The table lists the distance to the site's neighbours, density of states near the Fermi level and change in volume per atom of 18 point defects in crystals that contain carbon, which I calculated with PBE in the unnamed plane-wave code.

```
crystal      crystal structure                                                               defect  mean distance to neighbours (Å)  DOS within 0.4 eV of the Fermi level (states/eV per atom)  change in volume (%)
In2CO                     P3m1                                           Cl-doped, cell of 36 atoms                           2.7230                                                      0.169                  3.72
Si13C3                      Pm                                                             3.85% Sb                           2.5074                                                      0.161                  4.13
Si3Ge4Sn2C                Imm2                                           Al-doped, cell of 30 atoms                           2.4528                                                      0.170                  0.46
Zr2CN                   P4/mmm                                                             16.7% Hf                           2.3331                                                      0.256                 −0.63
Hf4CN2                   I-4m2                                           Zr-doped, cell of 35 atoms                           2.3238                                                      0.494                  0.21
Hf2CN                     C2/m                                            B-doped, cell of 32 atoms                           2.3188                                                      0.222                  0.69
Hf8C5                     R-3m                                           Zr-doped, cell of 26 atoms                           2.2947                                                      0.409                  0.27
TaMoC2                   P-6m2                                                               25% Nb                           2.2792                                                      0.507                  0.02
Ti3Ta3Si2C4               P3m1                                           Hf-doped, cell of 48 atoms                           2.2727                                                      0.362                  0.48
TiTa3C4                   Pmmm                                           Sc-doped, cell of 32 atoms                           2.2637                                                      0.296                  0.38
Nb4PC2S                  P-6m2  N-doped, +2.4% biaxial strain in the (0001) plane, cell of 32 atoms                           2.2463                                                      0.419                 −0.14
Ti5C2N3                   C2/m                                            O-doped, cell of 30 atoms                           2.2111                                                      0.357                 −0.11
Nb2CN                     R-3m                                                             7.14% Ti                           2.1946                                                      0.340                 −0.84
TaSiC2                    P3m1                                           In-doped, cell of 48 atoms                           2.1837                                                      0.223                  1.87
TaNbC2                   P-6m2                                            V-doped, cell of 32 atoms                           2.0952                                                      0.412                 −1.16
Si3Ge3Sn2C2                 Cm                                           Ga-doped, cell of 30 atoms                           2.0925                                                      0.114                 −2.00
GeC                       Imm2                                           Al-doped, cell of 30 atoms                           1.9785                                                      0.250                 −1.51
GeSn2C                      Cm                                            B-doped, cell of 36 atoms                           1.5619                                                      0.163                 −3.97
```

I find no clear link between the density of states near the Fermi level and the change in volume per atom in this set. At the top of the range in density of states near the Fermi level is TaMoC2 with 25% Nb with 0.507 states/eV per atom, at the bottom Ga-doped Si3Ge3Sn2C2 with 0.114 states/eV per atom. For Si13C3 with 3.85% Sb the density of states near the Fermi level is 0.161 states/eV per atom and the change in volume per atom 4.13 %. For B-doped GeSn2C the density of states near the Fermi level is similar at 0.163 states/eV per atom, but the change in volume per atom is clearly different at −3.97 %. Averaged over the 3 crystals that contain tin, the density of states near the Fermi level is 0.149 states/eV per atom, against 0.325 states/eV per atom for the rest.